Listed here are 6 crystals with the rock-salt structure that contain selenium with their band gaps. These are calculated values, obtained with SCAN in GPAW, not measurements. The crystal structures were relaxed beforehand with PBEsol, a different method from the one used for the values here. The mean atomic mass is given from the formula of each crystal. No calculation of the structure enters it.

\begin{tabular}{lrr}
\hline
crystal & band gap (eV) & mean atomic mass (u) \\
\hline
PbSe & 0.47 & 143.1 \\
LaSe & 0.00 & 108.9 \\
BaSe & 2.25 & 108.2 \\
SnSe & 0.00 & 98.8 \\
ScSe & 0.00 & 62.0 \\
CaSe & 2.46 & 59.5 \\
\hline
\end{tabular}

Although the mean atomic mass of LaSe (108.9 u) is close to that of BaSe (108.2 u), their band gaps are well apart, at 0.00 eV and 2.25 eV. No clear connection between the mean atomic mass and the band gap can be seen in these data.